All values in the table below are results of calculations with MACE-MPA-0 in MACE. They give the elastic constant C11, elastic constant C12, density and elastic constant C33 of 6 crystals of space group P3m1.

```
crystal     C11 (GPa)  C12 (GPa)  density (g/cm³)  C33 (GPa)
In2BAsP2         60.5         75            4.646        145
SrZn2SbAs        83.5         31            5.413         75
InCuAu          131.4         84           11.493         53
CaAlCuSb2        92.0         39            4.689         54
Ti2TaSiC2       410.2        138            7.415        322
La2Lu2Y2O9      190.8        146            7.321        163
```

Of all crystals listed, InCuAu has the highest density (11.493 g/cm³) and In2BAsP2 the lowest (4.646 g/cm³). A higher density goes, as a rule, with a higher elastic constant C11. Of SrZn2SbAs and CaAlCuSb2, it is SrZn2SbAs that has the higher density (5.413 g/cm³, against 4.689 g/cm³ for CaAlCuSb2). Its elastic constant C11, however, is lower: 83.5 GPa against 92.0 GPa. Although the density of Ti2TaSiC2 (7.415 g/cm³) is close to that of La2Lu2Y2O9 (7.321 g/cm³), their elastic constant C11 differs markedly: 410.2 GPa against 190.8 GPa. Calculations of this kind do not establish whether all of these crystals can be made. Some of them exist only on paper.